This table covers 8 films that contain chlorine. Its columns give the mean nearest-neighbour distance, band gap and ionisation energy, computed with PBE using Quantum ESPRESSO 7.5.

| crystal | crystal structure | film | mean nearest-neighbour distance (Å) | band gap (eV) | ionisation energy (eV) |
|---|---|---|---|---|---|
| Cs2PtI3Cl3(11-20) | R3m | 12.1 Å | 2.76 | 1.247 | 6.00 |
| BaCSNCl(010) | P2_1/m | 9.3 Å | 1.97 | 4.042 | 5.78 |
| Rb2BrCl(110) | P4/mmm | 14.5 Å | 3.47 | 3.870 | 5.37 |
| KSClO3(001) | – | 7 Å, S at the surface | 1.79 | 2.167 | 6.05 |
| CsCl(110) | rock salt | 17.5 Å | 3.46 | 4.187 | 5.46 |
| KCl(110) | CsCl type | 10.8 Å | 3.28 | 4.211 | 5.57 |
| CsMgCl3(11-20) | P6_3/mmc | 14.9 Å | 2.71 | 4.702 | 6.78 |
| CsTlICl(110) | P4mm | 10.5 Å | 3.21 | 2.921 | 5.03 |

The ionisation energy and the mean nearest-neighbour distance tend to go opposite ways. A higher ionisation energy usually comes with a smaller mean nearest-neighbour distance. There can be exceptions. Compare CsCl(110) with CsTlICl(110). The ionisation energy is 5.46 eV for CsCl(110) and 5.03 eV for CsTlICl(110). The mean nearest-neighbour distance is 3.46 Å for CsCl(110) and 3.21 Å for CsTlICl(110). So here the trend breaks, since the mean nearest-neighbour distance of CsCl(110) is larger. Take Cs2PtI3Cl3(11-20) and KSClO3(001). The ionisation energy barely differs, 6.00 eV versus 6.05 eV. The mean nearest-neighbour distance does differ, 2.76 Å versus 1.79 Å.